We calculated the density, formation energy and mean nearest-neighbour distance of 14 crystals that contain niobium with PBEsol, using SIESTA. The results are shown in the table below. The mean atomic mass is not a result of the calculations. It follows directly from the chemical formula.

| crystal | structure | density (g/cm³) | mean atomic mass (u) | formation energy (eV/atom) | mean nearest-neighbour distance (Å) |
|---|---|---|---|---|---|
| NbRuO4 | I-4m2 | 6.06 | 43.0 | -1.8434 | 1.9953 |
| ZrHfTiNbSi4 | Pm | 6.79 | 65.4 | -0.8651 | 2.5302 |
| Ti3NbO8 | C2/m | 4.71 | 30.4 | -3.1785 | 1.9666 |
| NbMo3 | Cmmm | 9.95 | 95.2 | -0.0603 | 2.7069 |
| TaNb2P3 | Cmmm | 7.97 | 76.6 | -0.6631 | 2.4359 |
| K2NaNb3S9 | P3m1 | 3.22 | 44.6 | -1.0417 | 2.4975 |
| Ta2NbC3 | I4/mmm | 12.31 | 81.8 | -0.7197 | 2.2101 |
| MgNbPt2 | P4/mmm | 13.49 | 126.8 | -0.7687 | 2.7687 |
| NbWC2 | R-3m | 11.68 | 75.2 | -0.2581 | 2.1865 |
| Na3NbO8 | I-42m | 3.26 | 24.2 | -1.4890 | 1.7587 |
| NbV2Te6 | C2/m | 7.15 | 106.7 | -0.3702 | 2.6601 |
| Sr2NbSnO6 | P4/mmm | 5.90 | 48.3 | -2.6625 | 2.1901 |
| TaNbRu2 | Pmmm | 12.70 | 119.0 | -0.2391 | 2.7260 |
| TaNb2VN4 | P3m1 | 9.67 | 59.2 | -1.5693 | 2.1680 |

In this table, a higher mean atomic mass mostly comes with a higher density. We should read this as a tendency, since not every pair of crystals follows it. NbV2Te6 does not follow this pattern. Its mean atomic mass of 106.7 u is higher than the 75.2 u of NbWC2, yet its density, 7.15 g/cm³, is lower than that of NbWC2 (11.68 g/cm³). The atoms of NbV2Te6 each take up 24.774 Å³, compared with 10.691 Å³ for NbWC2. This is why NbV2Te6 is the less dense crystal even though its atoms are heavier. Density equals the mean atomic mass divided by the volume per atom, and here the larger volume wins. The crystal with the highest density is MgNbPt2 (13.49 g/cm³), and the one with the lowest density is K2NaNb3S9 (3.22 g/cm³). On average, the density is 4.98 g/cm³ for the 4 crystals that contain oxygen and 9.49 g/cm³ for all the others.